Calculated density of states near the Fermi level and work function of films with (10-10) faces

Using SIESTA 5.4.2 with BLYP, the density of states near the Fermi level and work function were computed for 6 films with (10-10) faces. The table below summarises the results. Before these calculations, the structures had been relaxed using PBE.

| crystal | crystal structure | film | DOS within 0.2 eV of the Fermi level (states/eV per atom) | work function (eV) |
|---|---|---|---|---|
| NbN(10-10) | NiAs type | 5.2 Å | 0.770 | 2.681 |
| CrSe(10-10) | NiAs type | 9.8 Å | 0.383 | 4.252 |
| MoP(10-10) | – | 14 Å, P at the surface | 0.524 | 4.319 |
| NbVC2(10-10) | R-3m | 4.4 Å | 0.529 | 3.892 |
| Mo5AsP4(10-10) | – | 14 Å, As at the surface | 0.516 | 4.235 |
| Mo5P4C(10-10) | – | 14 Å, C at the surface | 0.584 | 3.740 |

- The work function ranged from 2.681 eV for NbN(10-10) to 4.319 eV for MoP(10-10).
- Crystals with a larger work function tended to have a lower density of states near the Fermi level.
- Compared with CrSe(10-10), MoP(10-10) had a larger work function, 4.319 eV against 4.252 eV, and yet a higher density of states near the Fermi level, 0.524 states/eV per atom against 0.383 states/eV per atom, contrary to the tendency.